The values below are distance to the site's neighbours and change in volume per atom of 13 point defects in crystals that contain vanadium, computed with r2SCAN as implemented in VASP 6.6.1.

| crystal | crystal structure | defect | mean distance to neighbours (Å) | change in volume (%) |
|---|---|---|---|---|
| VC | rock salt | Ta-doped, cell of 32 atoms | 2.136 | 1.9 |
| V3Ge | Pm-3n | Sn-doped, cell of 32 atoms | 2.744 | 1.7 |
| VRu | CsCl type | Nb-doped, cell of 32 atoms | 2.705 | 1.3 |
| V3Si | Pm-3n | 25% Zn | 2.681 | 1.1 |
| V | bcc | Ag-doped, cell of 54 atoms | 2.717 | 0.6 |
| HfVSi | P4/nmm | Ge-doped, cell of 24 atoms | 2.664 | 0.4 |
| Ta2Nb3VN6 | P3m1 | 5.56% O | 2.206 | 0.1 |
| VAg3Te4 | P-43m | 6.25% Bi | 2.766 | 0.1 |
| VCu3Se4 | P-43m | 6.25% As | 2.365 | 0.0 |
| TaVN2 | P-6 | 11.1% Nb | 2.165 | −0.1 |
| VSe | Cmcm | Mo-doped, cell of 32 atoms | 2.647 | −0.2 |
| TaNbVC3 | P3m1 | Ti-doped, cell of 24 atoms | 2.192 | −0.8 |
| ZrV2 | cubic Laves | 12.5% Ti | 3.005 | −1.1 |

No clear tendency links the change in volume per atom of these crystals to their distance to the site's neighbours. The change in volume per atom ranges from −1.1 % for ZrV2 with 12.5% Ti to 1.9 % for Ta-doped VC. A mean change in volume per atom of −0.3 % holds for the 3 crystals that contain tantalum, and a mean of 0.6 % for all others.